For 9 crystals of space group Pm that contain nitrogen I calculated the band gaps with SCAN, using GPAW, and collected the results below. Before these calculations, the structures had been relaxed with r2SCAN. The mean atomic mass column isn't a calculated result. It follows directly from the formula.

| crystal | band gap (eV) | mean atomic mass (u) |
|---|---|---|
| Sc2AlIn3N6 | 2.13 | 45.45 |
| Si3C3N8 | 2.58 | 16.60 |
| Si3Ge3N8 | 3.86 | 29.59 |
| AlGa2BP2N2 | 0.33 | 33.40 |
| Si3Ge2CN8 | 1.94 | 25.26 |
| HfTaN | 0.00 | 124.48 |
| AlGa2BN4 | 3.04 | 29.16 |
| ZrHfN | 0.00 | 94.57 |
| AlGaB4N6 | 3.38 | 18.67 |

Crystals with a larger band gap mostly have a lower mean atomic mass, though not in every case. This does not hold for Si3Ge3N8 and Si3C3N8, though: the band gap of Si3Ge3N8 is larger (3.86 eV compared with 2.58 eV), yet its mean atomic mass is higher than that of Si3C3N8 (29.59 u compared with 16.60 u). 3 of the crystals contain silicon. Their band gap averages 2.79 eV, while the others come to 1.48 eV.